The table lists minimum direct gap and electron affinity for 8 films that contain arsenic. All values were calculated with HSE06@PBE in GPAW. Geometries were taken from PBE relaxations done before these calculations.

| crystal | crystal structure | film | minimum direct gap (eV) | electron affinity (eV) |
|---|---|---|---|---|
| GaInAsP(100) | Pmn2_1 | 4.1 Å | 2.437 | 3.35 |
| Al5GaAs6(10-10) | P31m | 18.2 Å | 2.245 | 3.67 |
| AlGa2SbAs2(010) | Cm | 4.2 Å | 2.219 | 3.42 |
| Si15As2N18(0001) | – | 7 Å, As at the surface | 2.006 | 3.96 |
| LiGaAsI(11-20) | R3m | 12.4 Å | 1.730 | 3.77 |
| GaIn2AsP2(100) | Imm2 | 6.2 Å | 1.629 | 4.34 |
| AlInAsP(11-20) | R3m | 6.2 Å | 1.145 | 4.53 |
| In3SbAs2(110) | – | 13 Å, Sb at the surface | 0.690 | 4.14 |

AlInAsP(11-20) has the largest electron affinity in the table, 4.53 eV. GaInAsP(100) has the smallest, 3.35 eV. As a rule, where the minimum direct gap is larger, the electron affinity is smaller. The tendency does not always hold. For Al5GaAs6(10-10), the minimum direct gap is larger than for AlGa2SbAs2(010) (2.245 eV against 2.219 eV), and still its electron affinity is larger (3.67 eV against 3.42 eV). Averaged over the 5 crystals that contain gallium, the electron affinity comes to 3.71 eV. Over the others it comes to 4.21 eV.